This table holds the calculated electron affinity and band gap of 12 films with (11-20) faces. The calculations were done in GPAW 26.7.0 at the r2SCAN level. For the geometry, we used structures that had already been relaxed with PBE.

```
crystal,crystal structure,film,electron affinity (eV),band gap (eV)
Cd2Si2BiAs3(11-20),–,"8 Å, Bi at the surface",4.2,0.38
InBP2(11-20),–,"7 Å, P at the surface",4.2,0.80
AlGa2SbAs2(11-20),P3m1,8.3 Å,4.0,1.20
GaAs(11-20),wurtzite,10.1 Å,3.9,1.49
GaAlAs2(11-20),R3m,4.1 Å,3.7,2.06
Si3Sn(11-20),R3m,"8.1 Å, H-capped",3.4,1.39
Pb2SeS(11-20),R-3m,8.6 Å,3.4,1.58
GaAlN2(11-20),P3m1,9.5 Å,3.3,2.74
LiBC(11-20),P6_3/mmc,5.5 Å,3.3,1.02
AlN(11-20),wurtzite,9.4 Å,2.5,3.53
Li2ICl(11-20),R-3m,10.0 Å,1.8,4.24
RbKH2(11-20),R-3m,8.3 Å,0.5,2.95
```

On the whole, a larger band gap tends to come with a smaller electron affinity. An exception: GaAlAs2(11-20) has a band gap of 2.06 eV and LiBC(11-20) one of 1.02 eV, so the band gap of GaAlAs2(11-20) is larger. Even so, the electron affinity of GaAlAs2(11-20) (3.7 eV) is larger than that of LiBC(11-20) (3.3 eV). Averaged over the 4 crystals that contain arsenic, the electron affinity is 4.0 eV. For the remaining crystals the mean is 2.8 eV.